Effective hole mass, lattice parameter a and effective electron mass, calculated with AM05 in SIESTA, for 9 crystals with the rock-salt structure. Values are below.

\begin{tabular}{lrrr}
\hline
crystal & hole mass (mₑ) & a (Å) & electron mass (mₑ) \\
\hline
PbS & 0.1 & 5.955 & 0.146 \\
CaTe & 0.3 & 6.320 & 0.318 \\
CsF & 2.0 & 6.038 & 0.409 \\
AgBr & 0.5 & 5.729 & 0.195 \\
BaTe & 0.4 & 6.984 & 0.306 \\
CaO & 0.8 & 4.789 & 0.544 \\
PbTe & 0.1 & 6.493 & 0.128 \\
SrTe & 0.3 & 6.644 & 0.302 \\
SrO & 0.8 & 5.149 & 0.488 \\
\hline
\end{tabular}

Trend: larger effective electron mass, larger effective hole mass. It holds for most rows, not all. CaTe is an exception with respect to AgBr. Its effective electron mass is larger (0.318 mₑ against 0.195 mₑ), but its effective hole mass is smaller (0.3 mₑ against 0.5 mₑ). Split the table. The 4 crystals that contain tellurium have a mean effective hole mass of 0.3 mₑ. The remaining ones have 0.8 mₑ.